**Films with (110) faces, calculated mean nearest-neighbour distance and surface energy**

The following table contains calculated mean nearest-neighbour distance and surface energy for 9 films with (110) faces. The calculations used PET-OMAD-S as implemented in UPET.

```
crystal       crystal structure    film  mean nearest-neighbour distance (Å)  surface energy (J/m²)
MgSiN2(110)               I-42d   8.2 Å                               1.7952                  2.176
HfTiO4(110)              Pmc2_1  10.7 Å                               1.8691                  0.519
MoB(110)               I4_1/amd   6.6 Å                               2.0077                  2.845
BeTe(110)           zinc blende   5.9 Å                               2.3802                  0.532
AlAs(110)           zinc blende   8.0 Å                               2.4379                  0.775
V(110)                      bcc   6.3 Å                               2.4843                  2.491
TiAlCu2(110)               P4mm  10.3 Å                               2.4877                  1.692
HfTiSi4(110)               F222   8.4 Å                               2.5298                  2.243
Na2Se(110)         antifluorite   4.8 Å                               2.8346                  0.345
```

Of the crystals listed, MoB(110) has the highest surface energy (2.845 J/m²) and Na2Se(110) the lowest (0.345 J/m²). In this table the mean nearest-neighbour distance and the surface energy show no clear relation.